Minimum direct gap and mean nearest-neighbour distance for a set of crystals that contain silicon

The table below lists the minimum direct gap and mean nearest-neighbour distance of 15 crystals that contain silicon. All values were calculated with MS2 in VASP.

```
crystal       structure  minimum direct gap (eV)  mean nearest-neighbour distance (Å)
SiO2             P3_121                     6.59                               1.6120
TiSiN2O              Cc                     2.75                               1.7059
Mg2SiO4          spinel                     5.57                               1.7778
Hf3Si3N8             R3                     2.99                               1.7958
SiGe2SnO8          C2/m                     2.19                               1.8450
SiC              P6_3mc                     3.68                               1.8824
Hf2SiPbO8            P2                     2.39                               1.9071
FeSi              P2_13                     0.67                               2.2595
Si3Ge            Pmc2_1                     0.83                               2.3542
SiGe              P-3m1                     1.13                               2.3903
Si7Sn             P-43m                     0.61                               2.3944
SiGe7              Cmm2                     0.27                               2.4225
SiGe7              Pmm2                     0.82                               2.4336
Si3Sn             P-4m2                     0.86                               2.4339
Mg2Si      antifluorite                     2.44                               2.7334
```

The mean nearest-neighbour distance mostly runs against the minimum direct gap. Crystals whose minimum direct gap is larger generally show a smaller mean nearest-neighbour distance. Mg2Si runs against this trend. Its minimum direct gap is larger than that of FeSi (2.44 eV against 0.67 eV), yet its mean nearest-neighbour distance is larger (2.7334 Å against 2.2595 Å). At 2.7334 Å, Mg2Si tops the table in mean nearest-neighbour distance, while SiO2 sits at the bottom with 1.6120 Å.